Densities of states near the Fermi level of crystals of space group P4/mmm: calculated values

The table lists the densities of states near the Fermi level of 9 crystals of space group P4/mmm, as calculated at the PBE+SOC level with GPAW 26.7.0. The crystal structures had been relaxed beforehand with PBE. The mean atomic mass was determined from the formula of each crystal, not from the calculations.

| crystal | DOS within 0.2 eV of the Fermi level (states/eV per atom) | mean atomic mass (u) |
|---|---|---|
| VMoC2 | 0.58 | 43 |
| Nb2SiC | 0.53 | 56 |
| LiAlAg2 | 0.26 | 62 |
| CaCdSn2 | 0.42 | 97 |
| ZnPt | 0.23 | 130 |
| RuW | 1.03 | 142 |
| RhW | 0.51 | 143 |
| PdPt | 1.66 | 151 |
| IrW | 0.48 | 188 |

No systematic dependence of the mean atomic mass on the density of states near the Fermi level can be discerned from these data.